# Layer spacing, mean nearest-neighbour distance and interlayer binding energy of sheets that contain selenium

For 10 sheets that contain selenium, the layer spacing, mean nearest-neighbour distance and interlayer binding energy given below were calculated with MACE-MPA-0+D3(BJ) using MACE.

```
crystal                             form  layer spacing (Å)  mean nearest-neighbour distance (Å)  binding energy of the two layers (J/m²)
GaInSe2    turned 180°, Se over a hollow               8.14                                 2.58                                   0.3034
MoSe2            turned 180°, Se over Se               6.96                                 2.53                                   0.3119
MoTeSe           turned 180°, Te over Mo               6.77                                 2.61                                   0.5350
ScSbTeSe2        turned 180°, Te over Se              10.50                                 2.81                                   0.2560
SnSe2               parallel, Se over Se               6.70                                 2.72                                   0.2326
WTeSe      turned 180°, Se over a hollow               6.57                                 2.61                                   0.6016
BiSbTeSe2           parallel, Se over Se              10.65                                 2.90                                   0.2014
WSeS        turned 180°, S over a hollow               6.29                                 2.45                                   0.5460
Ga2SeS         parallel, S over a hollow               8.04                                 2.41                                   0.3105
BiSbTe2Se           parallel, Te over Bi              10.18                                 2.98                                   0.4071
```

Crystals with a larger layer spacing generally have a lower interlayer binding energy. Although the layer spacing of BiSbTe2Se is larger than that of SnSe2 (10.18 Å against 6.70 Å), its interlayer binding energy is higher (0.4071 J/m² against 0.2326 J/m²). The layer spacing of SnSe2 (6.70 Å) is close to that of WTeSe (6.57 Å), while the interlayer binding energy is 0.2326 J/m² and 0.6016 J/m² respectively. The layer spacing ranges from 6.29 Å for WSeS to 10.65 Å for BiSbTeSe2.